### Table of defect formation energy and gap between filled and empty levels for sulfur interstitials

The table lists 10 sulfur interstitials together with their defect formation energy and gap between filled and empty levels, calculated with PBEsol in Quantum ESPRESSO.

| crystal | crystal structure | defect | defect formation energy (eV) | gap between filled and empty levels (eV) |
|---|---|---|---|---|
| MnS | R-3m | S interstitial, cell of 29 atoms | 2.42 | 0.40 |
| Pb7Te5S2 | R-3m | S interstitial, cell of 43 atoms | 0.99 | 0.44 |
| Sc2SO2 | P6_3/mmc | S interstitial, cell of 31 atoms | 3.92 | 0.79 |
| MgIn2S4 | spinel | S interstitial, cell of 29 atoms | 1.34 | 0.87 |
| Zn2Cd2Se3S | Pm | S interstitial, cell of 33 atoms | 1.11 | 0.95 |
| NaBiS2 | R-3m | S interstitial, cell of 29 atoms | 1.33 | 1.20 |
| Mg3ZnTe2S2 | Cmm2 | S interstitial, cell of 33 atoms | 0.12 | 1.65 |
| ZnS | zinc blende | S interstitial, cell of 33 atoms | 3.98 | 1.67 |
| ZnGa2S4 | I-4 | S interstitial, cell of 36 atoms | 1.94 | 1.82 |
| MgZn2S3 | P3m1 | S interstitial, cell of 25 atoms | 1.71 | 1.96 |

No systematic dependence of the defect formation energy on the gap between filled and empty levels can be discerned among the crystals listed.

The energies listed are those of neutral defects, referred to the pure elements for the atoms added or removed.